**Calculated defect formation energy and maximum shift of a host atom for point defects in crystals that contain boron**

Table of defect formation energy and maximum shift of a host atom, calculated with SevenNet-0+D3(BJ) in SevenNet, covering 10 point defects in crystals that contain boron.

```
crystal       crystal structure                                     defect  defect formation energy (eV)  max. shift of a host atom (Å)
Al2Ga3BSb5As                 Cm           H interstitial, cell of 25 atoms                         -0.20                           0.63
B5As2P3                     R3m          Li interstitial, cell of 41 atoms                          0.26                           0.11
GaBSb2                    P-4m2           B interstitial, cell of 33 atoms                          2.05                           0.72
LiBO2                     I-42d           O interstitial, cell of 33 atoms                          2.58                           0.69
Ca3BN3                   P4/mmm  N vacancy (5-fold site), cell of 27 atoms                          3.61                           0.12
BAs                 zinc blende               As vacancy, cell of 53 atoms                          4.44                           0.24
RbBe2BO3F2                  R32                F vacancy, cell of 35 atoms                          5.01                           0.47
Al2GaBN4                   Aem2               Ga vacancy, cell of 31 atoms                          6.91                           0.36
BN                     wurtzite           N interstitial, cell of 37 atoms                          8.72                           0.55
BPO4                        I-4                B vacancy, cell of 29 atoms                         10.88                           0.21
```

Of all entries, the B vacancy in BPO4 shows the highest defect formation energy (10.88 eV) and the H interstitial in Al2Ga3BSb5As the lowest (-0.20 eV). In this table the maximum shift of a host atom and the defect formation energy show no clear relation. Mean defect formation energy: 1.50 eV for the 3 crystals that contain arsenic, 5.68 eV for the rest.

Neutral defects only, with energies taken relative to the pure elements as the source and sink of atoms.